The following table collects calculated values of the surface energy relative to the bulk and H2 and minimum direct gap for 9 films with (010) faces that contain germanium. Each value was obtained with PBE, as implemented in GPAW.

| crystal | crystal structure | film | surface energy against bulk and H2 (J/m²) | minimum direct gap (eV) |
|---|---|---|---|---|
| Si3Ge(010) | Cc | 10.1 Å, H-capped | 0.1 | 0.28 |
| Si5Ge(010) | Imm2 | 11.7 Å, H-capped | 0.1 | 0.98 |
| Si4GeSn(010) | Imm2 | 4.0 Å, H-capped | 0.2 | 1.53 |
| SiGe(010) | Pmm2 | 13.9 Å, H-capped | 0.2 | 0.98 |
| Si2Ge3Sn(010) | Imm2 | 12.3 Å, H-capped | 0.2 | 0.65 |
| SiGe3Sn2(010) | Cm | 6.4 Å, H-capped | 0.3 | 1.52 |
| SiGe5(010) | Imm2 | 18.2 Å, H-capped | 0.4 | 0.82 |
| Si7Ge(010) | Cmm2 | 9.5 Å, H-capped | 0.4 | 0.98 |
| Ge2Sn(010) | Imm2 | 6.4 Å, H-capped | 0.4 | 0.75 |

In this table, the minimum direct gap and the surface energy relative to the bulk and H2 show no clear relation. The minimum direct gap ranges from 0.28 eV for Si3Ge(010) to 1.53 eV for Si4GeSn(010).